Below are 6 crystals of space group R-3m with their effective electron mass and minimum direct gap. The values come from LDA calculations run in VASP. Relaxation of the structures was done earlier, using PBEsol.

| crystal | electron mass (mₑ) | minimum direct gap (eV) |
|---|---|---|
| YOF | 1.33 | 4.88 |
| InOF | 0.20 | 1.82 |
| CaPbS2 | 0.25 | 1.54 |
| LiScS2 | 0.52 | 2.27 |
| LaOF | 1.65 | 4.17 |
| Mg3Zn2O5 | 0.32 | 2.42 |

The effective electron mass mostly follows the minimum direct gap. A larger minimum direct gap usually comes with a larger effective electron mass. YOF and LaOF go against this. Although YOF has the larger minimum direct gap of the two (4.88 eV and 4.17 eV), its effective electron mass of 1.33 mₑ is smaller than the 1.65 mₑ of LaOF.